Here you will find 8 point defects in crystals that contain niobium, each with its maximum atomic spin moment and maximum gap near the Fermi level as calculated in the unnamed plane-wave code at the r2SCAN level. The structures used here come from an earlier relaxation with PBEsol.

| crystal | crystal structure | defect | max. spin moment of an atom (μB) | max. gap near the Fermi level (eV) |
|---|---|---|---|---|
| CsNbWO6 | Imma | Cs vacancy, cell of 35 atoms | 0.161 | 3.18 |
| Ba2ScNbO6 | Fm-3m | Sr-doped, cell of 40 atoms | 0.178 | 3.02 |
| NaLiNb2O6 | R3 | Cl-doped, cell of 40 atoms | 0.212 | 3.12 |
| NbAlO4 | Pnc2 | Zn-doped, cell of 24 atoms | 0.353 | 3.16 |
| Ba2LaNbO6 | C2/m | Ti-doped, cell of 40 atoms | 0.495 | 2.76 |
| Y2TaNbO8 | C2 | Y vacancy (site 1 of 2), cell of 23 atoms | 0.568 | 2.87 |
| NbGa2SbO8 | Cm | Ga vacancy (site 2 of 2), cell of 35 atoms | 0.827 | 1.63 |
| Lu2NbVO8 | I-4 | Eu-doped, cell of 24 atoms | 5.941 | 2.05 |

In general, where the maximum atomic spin moment is larger, the maximum gap near the Fermi level is smaller, with some exceptions. Zn-doped NbAlO4 and Sr-doped Ba2ScNbO6 go against this: Zn-doped NbAlO4 has a maximum atomic spin moment of 0.353 μB and Sr-doped Ba2ScNbO6 one of 0.178 μB, but the maximum gap near the Fermi level is 3.16 eV for Zn-doped NbAlO4 and 3.02 eV for Sr-doped Ba2ScNbO6, so that of Zn-doped NbAlO4 is larger.